The mean nearest-neighbour distance and minimum direct gap of crystals that contain oxygen

What follows is a table of 15 crystals that contain oxygen, each given with its mean nearest-neighbour distance and minimum direct gap. None of these figures was measured: they come from calculations with PBE+U, carried out in SIESTA.

| crystal | structure | mean nearest-neighbour distance (Å) | minimum direct gap (eV) |
|---|---|---|---|
| Sr2TiSnO6 | I4/m | 2.12 | 2.6 |
| Mg2CrWO8 | Amm2 | 1.78 | 2.8 |
| NaAuO2 | C2/m | 2.14 | 1.3 |
| TaAlO4 | P-4m2 | 1.92 | 3.0 |
| TiO2 | Pnma | 1.89 | 3.1 |
| Ba2HfTiO6 | Amm2 | 2.18 | 2.8 |
| Ba2ZrTiO6 | P4/mmm | 2.22 | 2.4 |
| Cu2O | Pn-3m | 1.88 | 0.6 |
| YAl2Cu3O6 | C2/m | 1.93 | 1.9 |
| AlCuW2O8 | P2 | 1.89 | 1.1 |
| Sr2ZrHfO6 | I4/m | 2.20 | 3.8 |
| CaTiO3 | Amm2 | 2.02 | 2.9 |
| Sr2HfSnO6 | I4/m | 2.19 | 3.6 |
| PbTiO3 | Amm2 | 2.05 | 2.3 |
| SiO2 | P3_121 | 1.64 | 6.0 |

Within this set, mean nearest-neighbour distance and minimum direct gap vary without an evident link. The mean nearest-neighbour distance ranges from 1.64 Å for SiO2 to 2.22 Å for Ba2ZrTiO6. Although their mean nearest-neighbour distances are almost equal (1.89 Å for TiO2, 1.88 Å for Cu2O), the two differ markedly in minimum direct gap, at 3.1 eV and 0.6 eV.